I ran 9 crystals that contain hafnium through UPET 0.3.1 at the PET-OMAD-S level. The table gives their formation energy and volume per atom. The mean atomic mass column comes straight from the formula, not from the calculations.

<table>
<tr><th>crystal</th><th>structure</th><th>mean atomic mass (u)</th><th>formation energy (eV/atom)</th><th>volume per atom (Å³)</th></tr>
<tr><td>ZrHf2Ti2N5</td><td>C2/m</td><td>61.40</td><td>−1.93</td><td>10.7</td></tr>
<tr><td>HfTiN2</td><td>Pmmn</td><td>63.59</td><td>−1.93</td><td>10.4</td></tr>
<tr><td>HfSnS4</td><td>P2_1</td><td>70.91</td><td>−0.88</td><td>21.1</td></tr>
<tr><td>HfNbC2</td><td>P4/mmm</td><td>73.85</td><td>−0.85</td><td>11.6</td></tr>
<tr><td>HfNbN2</td><td>Cm</td><td>74.85</td><td>−1.57</td><td>11.0</td></tr>
<tr><td>HfTa2C3</td><td>P2_1/m</td><td>96.07</td><td>−0.84</td><td>11.3</td></tr>
<tr><td>HfTa3C2</td><td>C2/m</td><td>124.23</td><td>−0.66</td><td>14.1</td></tr>
<tr><td>Hf2Ge</td><td>I4/mcm</td><td>143.20</td><td>−0.72</td><td>18.8</td></tr>
<tr><td>HfTa3</td><td>P-6m2</td><td>180.33</td><td>0.25</td><td>18.8</td></tr>
</table>

HfTiN2 has the smallest volume per atom here, 10.4 Å³. At the other end is HfSnS4, with 21.1 Å³. Formation energy and volume per atom tend to go together. Where the formation energy is higher, the volume per atom is usually larger too. The trend breaks for HfTa3C2 and HfSnS4. Their formation energies are −0.66 eV/atom and −0.88 eV/atom, their volumes per atom 14.1 Å³ and 21.1 Å³. So HfTa3C2 has the higher formation energy but a smaller volume per atom. I split the table. The 3 crystals that contain nitrogen average 10.7 Å³ in volume per atom. The remaining ones average 16.0 Å³.